We calculated the work function and density of states near the Fermi level of 15 sheets that contain sulfur with LDA, using Quantum ESPRESSO, and the results are listed below. Before running these calculations, we relaxed all structures with PBE+D3(BJ).

| crystal | form | work function (eV) | DOS within 0.2 eV of the Fermi level (states/eV per atom) |
|---|---|---|---|
| VS2 | parallel, S over a deeper S | 5.780 | 0.69 |
| ReMoS4 | single layer | 4.769 | 0.50 |
| TiMoS4 | 2 layers | 6.388 | 0.56 |
| TaNbSe2S2 | 2 layers | 5.276 | 0.52 |
| TiS2 | 5 layers | 6.088 | 0.20 |
| VSeS | 3 layers | 5.199 | 0.75 |
| NbSeS | 4 layers | 5.887 | 0.87 |
| HfMoS4 | 2 layers | 6.397 | 0.52 |
| NbS2 | turned 180°, S over S | 6.340 | 0.84 |
| ReWS4 | single layer | 4.634 | 0.49 |
| Ta2SiS2 | 2 layers | 5.311 | 0.36 |
| TiPS3 | single layer | 4.461 | 0.58 |
| ReSeS | 4 layers | 4.507 | 0.65 |
| VMoS4 | 2 layers | 6.234 | 0.54 |
| TaS2 | parallel, S over S | 6.189 | 0.76 |

We do not see any clear link between work function and density of states near the Fermi level for these crystals. Among these crystals, NbSeS has the highest density of states near the Fermi level (0.87 states/eV per atom) and TiS2 the lowest (0.20 states/eV per atom).